**Ionisation energy, band gap and electron affinity, calculated for films with (11-20) faces**

Listed below are ionisation energy, band gap and electron affinity of 6 films with (11-20) faces. All values were calculated with WC using GPAW. Structures come from an earlier relaxation with LDA.

| crystal | crystal structure | film | ionisation energy (eV) | band gap (eV) | electron affinity (eV) |
|---|---|---|---|---|---|
| AlInAsP(11-20) | R3m | 8.1 Å | 5.3 | 1.269 | 4.02 |
| Si2Ge3Sn(11-20) | P3m1 | 8.0 Å, H-capped | 4.4 | 1.177 | 3.22 |
| Zn2AsBr(11-20) | R3m | 4.0 Å | 5.7 | 2.554 | 3.15 |
| Zn2TeSe(11-20) | P3m1 | 4.1 Å | 5.8 | 2.810 | 2.95 |
| ZnSiAsP(11-20) | R3m | 7.7 Å | 5.2 | 0.512 | 4.68 |
| B3SbAsP(11-20) | P3m1 | 6.8 Å | 5.0 | 0.338 | 4.64 |

Band gap ranges from 0.338 eV for B3SbAsP(11-20) to 2.810 eV for Zn2TeSe(11-20). Where the band gap is larger, the electron affinity is mostly smaller.

The tendency fails for AlInAsP(11-20) and Si2Ge3Sn(11-20): band gap 1.269 eV against 1.177 eV, electron affinity 4.02 eV against 3.22 eV. The crystal with the larger band gap, AlInAsP(11-20), has the larger electron affinity. The band gap averages 0.706 eV among the 3 crystals that contain phosphorus and 2.180 eV among the rest.